# Calculated Poisson's ratio, transverse speed of sound and maximum zone-centre phonon frequency without LO shift of crystals of three elements

The table lists the Poisson's ratio, transverse speed of sound and maximum zone-centre phonon frequency without LO shift of 15 crystals of three elements, calculated with PBEsol in Quantum ESPRESSO 7.5.

| crystal | structure | Poisson's ratio | transverse speed of sound (km/s) | max. phonon at Γ, no LO shift (cm⁻¹) |
|---|---|---|---|---|
| Cs2IBr | P4/mmm | 0.300 | 1.137 | 79.25 |
| SnPbTe2 | P4/mmm | 0.242 | 1.973 | 86.25 |
| Ca3AsI3 | Pm-3m | 0.243 | 2.235 | 187.28 |
| Cd2SeS | P-6m2 | 0.420 | 1.400 | 211.52 |
| K4CdSb2 | R-3m | 0.305 | 1.479 | 221.61 |
| TaCo2Ir | P4/mmm | 0.264 | 3.232 | 247.02 |
| Ti2RuMo | P4/mmm | 0.327 | 3.149 | 331.24 |
| Al3Sb2As | I-4m2 | 0.272 | 2.781 | 349.83 |
| Al3As2N | I-4m2 | 0.289 | 3.497 | 486.71 |
| Zn3CdO4 | P-43m | 0.396 | 2.231 | 511.79 |
| In2BP3 | Imm2 | 0.269 | 3.164 | 689.39 |
| CaMoN2 | P6_3/mmc | 0.221 | 5.125 | 754.88 |
| CdGeN2 | R3m | 0.342 | 2.642 | 814.41 |
| B2AsN | P-4m2 | 0.166 | 6.033 | 834.59 |
| YB2C2 | P4/mbm | 0.211 | 5.449 | 1358.42 |

A higher maximum zone-centre phonon frequency without LO shift is, for the most part, accompanied by a higher transverse speed of sound. The tendency does not hold for Zn3CdO4 and TaCo2Ir. Although Zn3CdO4 has a higher maximum zone-centre phonon frequency without LO shift (511.79 cm⁻¹, against 247.02 cm⁻¹ for TaCo2Ir), its transverse speed of sound of 2.231 km/s is lower than the 3.232 km/s of TaCo2Ir. The highest maximum zone-centre phonon frequency without LO shift in the table belongs to YB2C2 (1358.42 cm⁻¹). The lowest belongs to Cs2IBr (79.25 cm⁻¹).